## Films with (0001) faces: computed surface energy, mean nearest-neighbour distance and work function

For 8 films with (0001) faces we compute the surface energy, mean nearest-neighbour distance and work function with PBE in Quantum ESPRESSO. The table gives the values.

```
crystal       crystal structure    film  surface energy (J/m²)  mean nearest-neighbour distance (Å)  work function (eV)
Cd(0001)                    hcp  15.9 Å                  0.271                               3.0324                3.82
Zn(0001)                    hcp   9.9 Å                  0.293                               2.6254                4.19
Cu(0001)                    hcp  10.5 Å                  1.337                               2.5609                4.82
Nb3Te4(0001)             P6_3/m   5.5 Å                  0.677                               2.7452                4.47
GaP(0001)                  R-3m  12.9 Å                  1.393                               2.3430                4.39
Ru(0001)                    hcp  10.6 Å                  2.671                               2.6100                4.94
La3Y(0001)             P6_3/mmc   6.0 Å                  0.695                               3.4764                3.23
TiW4(0001)                 R-3m   4.6 Å                  3.290                               2.4953                3.83
```

Among the crystals, TiW4(0001) reaches the highest surface energy with 3.290 J/m², while Cd(0001) shows the lowest surface energy with 0.271 J/m². In most cases a higher surface energy comes with a smaller mean nearest-neighbour distance. La3Y(0001) departs from this tendency. Its surface energy is higher than that of Zn(0001) (0.695 J/m² against 0.293 J/m²), but its mean nearest-neighbour distance is larger (3.4764 Å against 2.6254 Å).